Computed effective hole mass, density, mean nearest-neighbour distance and effective electron mass for a set of crystals that contain oxygen

The table below lists the effective hole mass, density, mean nearest-neighbour distance and effective electron mass of 10 crystals that contain oxygen, as calculated with PBE in VASP. Some of these crystals exist only on paper, and calculations of this kind do not indicate whether the others can be made.

| crystal | hole mass (mₑ) | density (g/cm³) | mean nearest-neighbour distance (Å) | electron mass (mₑ) |
|---|---|---|---|---|
| LuScO3 (R-3c) | 0.77 | 6.6 | 2.0240 | 0.66 |
| RbHf2AlS4O2 (Cmmm) | 0.77 | 5.0 | 2.2616 | 0.24 |
| Zn3TeO2 (Cmc2_1) | 0.79 | 6.0 | 2.1404 | 0.10 |
| SiGe3O8 (Immm) | 1.30 | 5.6 | 1.8556 | 0.26 |
| LuAl2BiO6 (R3) | 1.61 | 8.2 | 1.9863 | 0.46 |
| Li2WO4 (spinel) | 1.78 | 5.6 | 1.9084 | 2.66 |
| Lu4AlGa3O12 (R3) | 1.86 | 8.0 | 2.0369 | 0.34 |
| ZrSiGe2O8 (Pmmm) | 1.93 | 5.3 | 1.8847 | 0.34 |
| ZrTiSi2N4O2 (P1) | 2.01 | 3.2 | 1.7263 | 2.68 |
| VAlSn2O8 (I-4) | 4.81 | 5.8 | 1.8453 | 2.13 |

The effective electron masses range from 0.10 mₑ for Zn3TeO2 to 2.68 mₑ for ZrTiSi2N4O2. When the crystals are compared in pairs, the one with the larger effective electron mass usually has the smaller mean nearest-neighbour distance. A counterexample is LuScO3, whose effective electron mass (0.66 mₑ) is larger than that of SiGe3O8 (0.26 mₑ) but whose mean nearest-neighbour distance (2.0240 Å) is larger than the value for SiGe3O8 (1.8556 Å).